The table lists defect formation energy and outward shift of the neighbours for 10 point defects in crystals that contain calcium. All values were calculated with PBEsol in VASP 6.6.1.

\begin{tabular}{lrrrr}
\hline
crystal & crystal structure & defect & defect formation energy (eV) & mean outward shift of neighbours (Å) \\
\hline
CaCo2As2 & I4/mmm & As-on-Co antisite, cell of 25 atoms & 2.5 & 0.24 \\
CaFe2AsP & I4mm & P-on-As antisite, cell of 25 atoms & -0.8 & -0.04 \\
CaCu5 & P6/mmm & Cu-on-Ca antisite, cell of 36 atoms & 1.2 & -0.08 \\
CaMgC2O6 & R-3 & C vacancy, cell of 39 atoms & 10.0 & -0.23 \\
CaCuO2 & P4/mmm & Ca vacancy, cell of 31 atoms & 7.2 & 0.14 \\
Ca2ZnN2 & I4/mmm & Zn vacancy, cell of 24 atoms & 3.7 & 0.20 \\
Ca3Ag3AsP2 & P-6 & P vacancy (next to 6 Ag and 3 Ca), cell of 26 atoms & 2.2 & -0.05 \\
CaPbF4 & R-3m & Pb vacancy, −1\% biaxial strain in the (0001) plane, cell of 23 atoms & 5.0 & 0.21 \\
CaH12Br2O6 & P321 & Br vacancy, cell of 41 atoms & 4.0 & 0.06 \\
CaF2 & fluorite & Ca vacancy, cell of 47 atoms & 2.0 & 0.15 \\
\hline
\end{tabular}

The C vacancy in CaMgC2O6 has the highest defect formation energy in the table, at 10.0 eV. The P-on-As antisite in CaFe2AsP has the lowest, at −0.8 eV. We find no clear trend of the outward shift of the neighbours with the defect formation energy in this set. The 3 crystals that contain oxygen have a mean defect formation energy of 7.1 eV. The others have a mean of 2.3 eV.